### A table of band gaps for crystals of space group Fm-3m

For 12 crystals of space group Fm-3m, we calculate the band gaps with PBE, running the calculations in GPAW, and collect the results in the table below. We take the structures as relaxed with LDA and do not relax them again. Unlike the other columns, the mean atomic mass needs no calculation beyond the formula itself. Calculations like these say nothing about whether each crystal can be made, and some of the crystals are purely theoretical.

<table>
<tr><th>crystal</th><th>mean atomic mass (u)</th><th>band gap (eV)</th></tr>
<tr><td>Li6MgCl8</td><td>23.3</td><td>6.44</td></tr>
<tr><td>CaLi6Cl8</td><td>24.4</td><td>6.23</td></tr>
<tr><td>K2SiF6</td><td>24.5</td><td>8.16</td></tr>
<tr><td>Li6NiCl8</td><td>25.6</td><td>1.22</td></tr>
<tr><td>Sr2ZrTiO6</td><td>41.0</td><td>2.57</td></tr>
<tr><td>TaAlGe2O6</td><td>44.9</td><td>2.06</td></tr>
<tr><td>Zn6WO8</td><td>46.9</td><td>0.00</td></tr>
<tr><td>Ba2ZrTiO6</td><td>51.0</td><td>2.47</td></tr>
<tr><td>FeCoPb2O6</td><td>62.5</td><td>0.00</td></tr>
<tr><td>Ba2SbAsS6</td><td>66.4</td><td>0.00</td></tr>
<tr><td>Ba2BiSbS6</td><td>79.8</td><td>0.00</td></tr>
<tr><td>Tl2TeCl6</td><td>83.2</td><td>2.22</td></tr>
</table>

Where the band gap is larger, the mean atomic mass tends to be lower. With a band gap of 2.22 eV, Tl2TeCl6 outranks Zn6WO8 at 0.00 eV. Its mean atomic mass, however, comes out higher: 83.2 u for Tl2TeCl6 against 46.9 u for Zn6WO8.

Compare Ba2ZrTiO6 with Li6NiCl8 and the rule fails again. The band gap is larger for Ba2ZrTiO6, 2.47 eV rather than 1.22 eV. The mean atomic mass, however, is higher for Ba2ZrTiO6: 51.0 u, where Li6NiCl8 has 25.6 u. Split the table in two: 3 crystals contain lithium and average a band gap of 4.63 eV, and the remaining ones average 1.94 eV.